## Memo on outward shift of the neighbours and defect formation energy of point defects in crystals that contain nitrogen

The table below lists the outward shift of the neighbours and defect formation energy of 11 point defects in crystals that contain nitrogen, which I calculated with PET-OMat-S+D3(BJ) in UPET.

```
crystal,crystal structure,defect,mean outward shift of neighbours (Å),defect formation energy (eV)
Al4GaInN6,Cm,"In-on-Al antisite (site 2 of 4), cell of 36 atoms",0.20,3.451
Sc4In3N7,R-3m,"Sc vacancy (site 1 of 2), cell of 41 atoms",0.15,9.164
GaAlN2,P3m1,"Ga vacancy (site 2 of 2), cell of 31 atoms",0.14,7.316
GaIn3N4,P3m1,"In-on-Ga antisite, cell of 32 atoms",0.14,0.669
Y2Sc3N5,I4/mmm,"N vacancy (next to 1 Sc and 5 Y), cell of 49 atoms",0.07,3.459
Si3Ge3N8,Pm,"Ge vacancy (site 1 of 3), cell of 27 atoms",0.07,9.166
ZrIN,R-3m,"N vacancy, cell of 23 atoms",0.05,3.234
Si2GeSn3N8,Pm,"Sn vacancy (site 2 of 3), cell of 27 atoms",0.03,7.965
AlBPN,P-6m2,"N vacancy, cell of 35 atoms",0.00,3.482
AlGaIn2N4,I-42m,"N vacancy, cell of 31 atoms",-0.03,2.174
Si2GeN4,P2_1/m,"N vacancy (site 3 of 4), cell of 27 atoms",-0.06,4.305
```

The In-on-Al antisite in Al4GaInN6 has the largest outward shift of the neighbours in the table, at 0.20 Å, and the N vacancy in Si2GeN4 the smallest outward shift of the neighbours, at -0.06 Å. Defect formation energy and outward shift of the neighbours do not appear to be related in any obvious way here. A close match in defect formation energy does not mean a close match in outward shift of the neighbours. The In-on-Al antisite in Al4GaInN6 (3.451 eV) and the N vacancy in AlBPN (3.482 eV) show this, with outward shifts of the neighbours of 0.20 Å and 0.00 Å. Taking only the 3 crystals that contain germanium, I get a mean outward shift of the neighbours of 0.01 Å, compared with 0.09 Å for all other entries.

All defects here are neutral. Their energies refer to atoms exchanged with the pure elements.